# Crystals of the Cu3Au type that contain zirconium: elastic constant C11 and lattice parameter a

The table below lists the elastic constant C11 and lattice parameter a of 7 crystals of the Cu3Au type that contain zirconium, all calculated with MACE-MPA-0 in MACE.

<table>
<tr><th>crystal</th><th>C11 (GPa)</th><th>a (Å)</th></tr>
<tr><td>ZrAl3</td><td>170</td><td>4.093</td></tr>
<tr><td>ScZr3</td><td>91</td><td>4.524</td></tr>
<tr><td>YZr3</td><td>98</td><td>4.645</td></tr>
<tr><td>ZrNi3</td><td>279</td><td>3.763</td></tr>
<tr><td>ZrIr3</td><td>424</td><td>3.990</td></tr>
<tr><td>Zr3Al</td><td>145</td><td>4.379</td></tr>
<tr><td>CeZr3</td><td>80</td><td>4.607</td></tr>
</table>

The table spans elastic constant C11 values from 80 GPa for CeZr3 up to 424 GPa for ZrIr3. A higher elastic constant C11 mostly comes with a smaller lattice parameter a in this table, though not in every case. Exceptions exist. Take YZr3: its elastic constant C11, 98 GPa, is higher than that of ScZr3, 91 GPa. Yet its lattice parameter a, 4.645 Å, is larger than that of ScZr3, 4.524 Å.